I calculated the minimum direct gaps of 6 crystals that contain gallium with QSGW, using VASP, and collected the results in the table below. Before these calculations, the crystal structures were relaxed with r2SCAN. Note on the mean atomic mass: it is derived from the formula, not from the calculations.

| crystal | structure | minimum direct gap (eV) | mean atomic mass (u) |
|---|---|---|---|
| NbGaPt | half-Heusler | 0.914 | 119 |
| GaAlAs2 | P3m1 | 2.104 | 62 |
| AlGa2Ag3O6 | C2/m | 3.296 | 49 |
| La2AlGaO6 | R-3 | 6.955 | 47 |
| LiGaSeS | I2_12_12_1 | 4.731 | 47 |
| LiGaS2 | I-42d | 5.372 | 35 |

The mean atomic mass and the minimum direct gap tend to run against each other: where the mean atomic mass is higher, the minimum direct gap is mostly smaller. This does not hold for La2AlGaO6 and LiGaS2: La2AlGaO6 has the higher mean atomic mass of the two, 47 u against 35 u, and still the larger minimum direct gap, 6.955 eV against 5.372 eV. The minimum direct gap ranges from 0.914 eV for NbGaPt up to 6.955 eV for La2AlGaO6.